## Computed volume per atom, maximum zone-centre phonon frequency without LO shift, density and minimum optical phonon frequency of elemental crystals

Below are the volume per atom, maximum zone-centre phonon frequency without LO shift, density and minimum optical phonon frequency of 12 elemental crystals. Every value was computed with SevenNet-0 using SevenNet 0.13.0.

| crystal | structure | volume per atom (Å³) | max. phonon at Γ, no LO shift (cm⁻¹) | density (g/cm³) | min. optical phonon at Γ (cm⁻¹) |
|---|---|---|---|---|---|
| C | I4/mmm | 6.013 | 1362.1 | 3.3 | 779.9 |
| Si | I4/mmm | 21.343 | 453.2 | 2.2 | 186.3 |
| Cu | hcp | 11.801 | 237.0 | 8.9 | 102.0 |
| Rh | hcp | 14.266 | 212.3 | 12.0 | 87.5 |
| Ge | P6_3/mmc | 23.803 | 202.3 | 5.1 | 35.0 |
| Ge | Ia-3 | 21.872 | 183.3 | 5.5 | 55.3 |
| Sc | hcp | 24.638 | 172.7 | 3.0 | 84.2 |
| Nb | hcp | 18.973 | 169.9 | 8.1 | 58.4 |
| Ru | hcp | 13.951 | 160.7 | 12.0 | 32.8 |
| Ag | hcp | 18.093 | 154.8 | 9.9 | 59.1 |
| Ir | hcp | 14.579 | 102.6 | 21.9 | 68.7 |
| Sn | hcp | 27.969 | 48.7 | 7.0 | 28.5 |

The minimum optical phonon frequency ranges from 28.5 cm⁻¹ for Sn up to 779.9 cm⁻¹ for C. Broadly speaking, crystals whose maximum zone-centre phonon frequency without LO shift is higher mostly have a higher minimum optical phonon frequency too.

One exception is Ge (P6_3/mmc) against Ir: Ge (P6_3/mmc) has the higher maximum zone-centre phonon frequency without LO shift (202.3 cm⁻¹ against 102.6 cm⁻¹), yet its minimum optical phonon frequency is lower, at 35.0 cm⁻¹ compared with 68.7 cm⁻¹. Another counter-example: although Ge (Ia-3) has a higher maximum zone-centre phonon frequency without LO shift than Ag (183.3 cm⁻¹ and 154.8 cm⁻¹ respectively), its minimum optical phonon frequency is lower, at 55.3 cm⁻¹ compared with 59.1 cm⁻¹.